Take 7 crystals that contain chlorine. Their band gaps were worked out with revTPSS in VASP, and that is what the table shows. Before any of this, the structures had been relaxed with a different method, LDA. Keep in mind that the mean atomic mass is fixed by the formula and isn't calculated.

```
crystal               band gap (eV)  mean atomic mass (u)
BaClF (half-Heusler)           6.55                  63.9
CaClF (half-Heusler)           6.54                  31.5
SrClF (half-Heusler)           6.50                  47.4
NiCl2 (rutile)                 0.56                  43.2
CrCl2 (Pnn2)                   0.38                  41.0
Cs2LiSbCl6 (P4/mmm)            0.35                  60.7
PdCl2 (rutile)                 0.00                  59.1
```

Knowing the band gap of a crystal here doesn't tell you much about its mean atomic mass, since the two aren't related in any obvious way. With band gaps of 6.55 eV and 6.50 eV, BaClF and SrClF are practically level, while their mean atomic masses, 63.9 u and 47.4 u, differ clearly. The series CaClF 6.54 eV, SrClF 6.50 eV, BaClF 6.55 eV swaps a single element for the next one down its group, yet the band gap follows no steady direction. BaClF comes out with the largest band gap in the table, 6.55 eV, while PdCl2 has the smallest, 0.00 eV.